Results for crystals of three elements: minimum direct gaps

I used Quantum ESPRESSO 7.5 with PBE+D2 to calculate the minimum direct gaps for 15 crystals of three elements. The table gives the values I obtained. The crystal structures used here had already been relaxed with rev-vdW-DF2. The mean atomic mass follows from the formula of each crystal and was not obtained from the calculations.

\begin{tabular}{lrr}
\hline
crystal & mean atomic mass (u) & minimum direct gap (eV) \\
\hline
Sb2TeSe2 (R3m) & 106 & 0.34 \\
Sn2H2O (C2/m) & 51 & 0.35 \\
MoTeSe (Pm) & 101 & 0.81 \\
In2PI (P-6m2) & 97 & 0.83 \\
Mo4Te5Se3 (Pm) & 105 & 0.83 \\
Ga2PCl (P-6m2) & 51 & 0.85 \\
InB7N8 (Amm2) & 19 & 0.98 \\
Sc2TeSe2 (R3m) & 75 & 1.03 \\
B3PN2 (C2/m) & 15 & 1.08 \\
InBN2 (P-62m) & 38 & 1.30 \\
CdH2O2 (P-3m1) & 29 & 2.03 \\
InB2N3 (R-3c) & 30 & 2.21 \\
AlBN2 (P-6m2) & 16 & 2.36 \\
AlBN2 (P-62m) & 16 & 2.67 \\
AlBN2 (Amm2) & 16 & 3.06 \\
\hline
\end{tabular}

- The minimum direct gap ranges from 0.34 eV for Sb2TeSe2 to 3.06 eV for AlBN2 (Amm2).
- The mean atomic mass and the minimum direct gap mostly move in opposite directions: when the mean atomic mass is higher, the minimum direct gap is usually smaller.
- For InBN2 and InB7N8, the relation is reversed. The mean atomic mass of InBN2 is higher (38 u against 19 u), but its minimum direct gap is larger (1.30 eV against 0.98 eV).
- The comparison of InB2N3 with B3PN2 breaks the tendency too: InB2N3 has a higher mean atomic mass, 30 u rather than 15 u, but a minimum direct gap that is larger, 2.21 eV rather than 1.08 eV.